This table covers 6 crystals of three elements. For each, it gives the density, Young's modulus and Poisson's ratio, calculated with PBE+D3(BJ) in CP2K.

```
crystal     structure  density (g/cm³)  Young's modulus (GPa)  Poisson's ratio
Au2IBr           Amm2            8.852                     25            0.329
Sn2AsP         P4/mmm            6.281                    105            0.265
LiZnAs   half-Heusler            4.828                    109            0.201
BPO4              I-4            2.791                    148            0.135
MgSnO3            R-3            5.405                    194            0.267
MgGeO3            R-3            4.769                    238            0.256
```

Au2IBr has the highest density, 8.852 g/cm³. BPO4 has the lowest density, 2.791 g/cm³. Crystals with a higher Poisson's ratio tend to have a higher density. Compare MgSnO3 with Sn2AsP. The Poisson's ratio of MgSnO3 is higher, at 0.267 against 0.265. But its density is lower, at 5.405 g/cm³ against 6.281 g/cm³. On average, the density is 4.322 g/cm³ for the 3 crystals that contain oxygen. For the rest, it is 6.654 g/cm³.